Calculated maximum atomic spin moment and maximum gap near the Fermi level of point defects in crystals that contain tungsten

This section treats 8 point defects in crystals that contain tungsten. The table gives their maximum atomic spin moment and maximum gap near the Fermi level, each computed with r2SCAN in VASP. All structures enter these calculations after a prior relaxation with PBEsol.

| crystal | crystal structure | defect | max. spin moment of an atom (μB) | max. gap near the Fermi level (eV) |
|---|---|---|---|---|
| ZnWO4 | F-43m | 25% V | 0.23 | 4.2 |
| Ba2CaWO6 | I4/m | K-doped, cell of 30 atoms | 0.09 | 3.2 |
| TiWO5 | Cc | Nb-doped, cell of 28 atoms | 0.27 | 2.2 |
| Li2WSnO6 | R3 | W vacancy, cell of 39 atoms | 0.74 | 1.4 |
| WMoO6 | P4mm | W vacancy, cell of 31 atoms | 1.74 | 1.3 |
| Zr2WMoO10 | Cm | 10% N | 0.49 | 0.9 |
| WMoTe2S2 | – | 25% V, sheet | 0.70 | 0.7 |
| WTe2 | – | W-on-Te antisite, sheet, cell of 36 atoms | 1.13 | 0.7 |

Averaged over the 3 crystals that contain molybdenum, the maximum gap near the Fermi level is 1.0 eV. For the rest of the table it is 2.3 eV. The table shows a general tendency for the maximum gap near the Fermi level to drop as the maximum atomic spin moment grows. One exception concerns the W vacancy in WMoO6 and WMoTe2S2 with 25% V: the W vacancy in WMoO6 has the larger maximum atomic spin moment, 1.74 μB compared with 0.70 μB, but its maximum gap near the Fermi level, 1.3 eV, is larger than the 0.7 eV of WMoTe2S2 with 25% V.